Crystals of space group Pmmm that contain platinum: lattice parameter a, Young's modulus and bulk modulus

The table lists the lattice parameter a, Young's modulus and bulk modulus of 9 crystals of space group Pmmm that contain platinum. All values were calculated with EAM in LAMMPS.

<table>
<tr><th>crystal</th><th>a (Å)</th><th>Young's modulus (GPa)</th><th>bulk modulus (GPa)</th></tr>
<tr><td>Fe2CoNi2Pd2Pt</td><td>3.6115</td><td>143.26</td><td>169.36</td></tr>
<tr><td>Fe2CoPt</td><td>2.5743</td><td>112.14</td><td>169.62</td></tr>
<tr><td>Fe2Ni5Pt</td><td>3.5685</td><td>169.27</td><td>174.84</td></tr>
<tr><td>Co2Ni4PdPt</td><td>3.6200</td><td>164.56</td><td>186.56</td></tr>
<tr><td>Fe2CoNi3Pt2</td><td>3.5798</td><td>148.43</td><td>188.31</td></tr>
<tr><td>Fe2Ni2PdPt3</td><td>3.7856</td><td>149.21</td><td>204.43</td></tr>
<tr><td>CoNi8Pt3</td><td>3.5831</td><td>183.70</td><td>208.67</td></tr>
<tr><td>FePd2Pt</td><td>2.6826</td><td>176.62</td><td>227.22</td></tr>
<tr><td>PdPt3</td><td>2.7538</td><td>179.20</td><td>282.08</td></tr>
</table>

The bulk modulus and the lattice parameter a show no clear relation in this table. Among the crystals that contain nickel, 6 in all, the mean lattice parameter a is 3.6248 Å. Among the remaining ones it is 2.6702 Å.

Calculations of this kind do not show whether all of these crystals can be made. Some of them exist only on paper.